The table below collects the refractive indices for 15 crystals of space group Amm2 that contain oxygen, computed with PBE in VASP. Unlike the other columns, the mean atomic mass follows from the formula alone.

| crystal | mean atomic mass (u) | long-wavelength refractive index |
|---|---|---|
| BaTi2PbO6 | 53.63 | 2.49 |
| ZrTiPb2O6 | 64.95 | 2.48 |
| WMoO6 | 46.97 | 2.38 |
| Sr2TiPbO6 | 52.63 | 2.33 |
| KTaO3 | 53.61 | 2.32 |
| Sr2ZrTiO6 | 41.03 | 2.29 |
| KNbO3 | 36.00 | 2.27 |
| RbTaO3 | 62.88 | 2.26 |
| NaTaO3 | 50.39 | 2.26 |
| Ba2ZrTiO6 | 50.97 | 2.25 |
| Ba2TiSnO6 | 53.72 | 2.24 |
| BaSrZr2O6 | 50.34 | 2.17 |
| LiTaO3 | 47.18 | 2.14 |
| GeSiO3 | 29.74 | 2.14 |
| Sr2ZrHfO6 | 54.09 | 2.11 |

If we look down the refractive index column, BaTi2PbO6 has the highest refractive index, 2.49, while Sr2ZrHfO6 has the lowest refractive index, 2.11. As for mean atomic mass and refractive index, I can't see a clear link between them in these numbers.